This table holds calculated shear modulus, elastic constant C11 and elastic constant C33 for 15 crystals that contain aluminium. The method was SevenNet-l3i5, run in SevenNet.

| crystal | shear modulus (GPa) | C11 (GPa) | C33 (GPa) |
|---|---|---|---|
| Nb2AlCN2 (I4mm) | 113 | 375.6 | 536 |
| ScHf3Al12 (P4mm) | 32 | 141.6 | 141 |
| AlCuSe2 (R-3m) | 18 | 81.1 | 218 |
| ScAlSe3 (P6_3/mmc) | 20 | 87.5 | 83 |
| SrZnAlSi2 (P3m1) | 20 | 95.7 | 85 |
| AlNi7 (I4/mmm) | 73 | 247.0 | 250 |
| AlFeBi2O6 (R3) | 57 | 222.8 | 159 |
| Nb3Al3N8 (P-6) | 33 | 165.3 | 241 |
| Ta2Al3C4 (P6_3/mmc) | 64 | 327.5 | 273 |
| Al3NiPtRh (P4mm) | 30 | 196.4 | 190 |
| Zn2Al2O5 (P6_3/mmc) | 59 | 248.4 | 346 |
| Ti2TaAl3 (P4/mmm) | 31 | 176.0 | 155 |
| ScAlO3 (R-3) | 90 | 336.4 | 306 |
| Al4CoNi2Pt (I4/mmm) | 35 | 172.2 | 179 |
| Al5GaN6 (R3) | 111 | 352.0 | 356 |

Here elastic constant C11 and shear modulus mostly rise together. A higher elastic constant C11 usually comes with a higher shear modulus. Compare Al3NiPtRh and Nb3Al3N8. Al3NiPtRh has the higher elastic constant C11, 196.4 GPa against 165.3 GPa. But its shear modulus, 30 GPa, is lower than the 33 GPa of Nb3Al3N8. The mean shear modulus is 86 GPa for the 3 crystals that contain nitrogen, and 44 GPa for the rest.